For 7 crystals of space group Pm that contain sulfur the density of states near the Fermi level, mean nearest-neighbour distance and lattice parameter b were computed with rev-vdW-DF2, using CP2K, and the results are listed below.

```
crystal    DOS within 0.2 eV of the Fermi level (states/eV per atom)  mean nearest-neighbour distance (Å)  b (Å)
HfPtTe2S2                                                       0.11                                 2.56  3.817
ZrSnSe2S2                                                       0.18                                 2.59  3.739
NbInSe2S2                                                       0.21                                 2.53  3.628
TiSnSe2S2                                                       0.24                                 2.52  3.591
TaSnSe2S2                                                       0.37                                 2.54  3.651
NbWS4                                                           0.44                                 2.43  3.253
ReMoS4                                                          0.49                                 2.40  3.146
```

In most cases, a crystal whose lattice parameter b is larger also has a mean nearest-neighbour distance that is larger. The trend does not hold everywhere. HfPtTe2S2 has a larger lattice parameter b than ZrSnSe2S2 (3.817 Å vs. 3.739 Å), and still its mean nearest-neighbour distance (2.56 Å) is smaller than that of ZrSnSe2S2 (2.59 Å). At the top end of the mean nearest-neighbour distance column sits ZrSnSe2S2 with 2.59 Å. At the bottom end sits ReMoS4 with 2.40 Å.